Formation energy, minimum optical phonon frequency and maximum zone-centre phonon frequency without LO shift across crystals that contain arsenic

Here 15 crystals that contain arsenic appear with their formation energy, minimum optical phonon frequency and maximum zone-centre phonon frequency without LO shift, each computed with MACE-MPA-0 using MACE.

| crystal | formation energy (eV/atom) | min. optical phonon at Γ (cm⁻¹) | max. phonon at Γ, no LO shift (cm⁻¹) |
|---|---|---|---|
| CrCoAsP (P3m1) | −0.328 | 155 | 317.94 |
| Cr2AsP (Pmn2_1) | −0.352 | 124 | 319.09 |
| NiAs (NiAs type) | −0.288 | 97 | 276.25 |
| PbSbAsO6 (P312) | −1.517 | 73 | 656.24 |
| Ga7AsP6 (Imm2) | −0.421 | 59 | 361.83 |
| Ga2InAsP2 (P3m1) | −0.318 | 58 | 350.23 |
| SrZnAl2As (P3m1) | −0.301 | 55 | 267.09 |
| Al3Ga2InAs6 (Pm) | −0.387 | 49 | 339.89 |
| Cu4AsP (P4mm) | 0.017 | 48 | 271.20 |
| GaBSbAs (P3m1) | 0.201 | 48 | 486.46 |
| Ga3SbAsPN2 (Cm) | −0.024 | 47 | 395.62 |
| Ca3NbAs2C (P-6m2) | −0.298 | 41 | 395.74 |
| NaScMn4As4 (C2/m) | −0.388 | −47 | 273.17 |
| Au6SbAsO8 (P23) | −0.301 | −132 | 667.59 |
| InAs3Se2O4 (Amm2) | −0.761 | −132 | 562.26 |

Knowing the maximum zone-centre phonon frequency without LO shift tells us little about the formation energy here. Of all entries, GaBSbAs reaches the highest formation energy (0.201 eV/atom), while PbSbAsO6 stays at the lowest (−1.517 eV/atom). Compare PbSbAsO6 and Au6SbAsO8: similar maximum zone-centre phonon frequencies without LO shift (656.24 cm⁻¹, 667.59 cm⁻¹), clearly different formation energies (−1.517 eV/atom, −0.301 eV/atom). By convention the table gives imaginary phonon frequencies as negative values. When one appears, we conclude that the structure is not stable in its present form. Whether every one of these crystals can be made remains open, since calculations of this kind do not show it. Some exist only on paper.